## Density, lattice parameter c and Debye temperature of crystals of space group P6_3mc

This table lists the density, lattice parameter c and Debye temperature of 7 crystals of space group P6_3mc. All values were calculated with LDA in CP2K.

```
crystal  density (g/cm³)  c (Å)  elastic Debye temperature (K)
HgZnTe2              7.1  14.49                            174
ZnHgSe2              7.1  13.59                            195
ZnHgS2               6.4  13.01                            232
CaHgSO               6.3  12.10                            220
CsSnAs               5.4  13.40                            188
RbSnAs               4.9  12.93                            206
CaGe2                4.6   9.94                            338
```

Across the table, a higher Debye temperature tends to go with a smaller lattice parameter c. Compare ZnHgSe2 with CsSnAs. Although ZnHgSe2 has the higher Debye temperature (195 K, against 188 K), its lattice parameter c of 13.59 Å is larger than the 13.40 Å of CsSnAs. The Debye temperature ranges from 174 K for HgZnTe2 to 338 K for CaGe2. Densities from LDA are usually slightly too high, because the volumes it gives are slightly smaller than measured.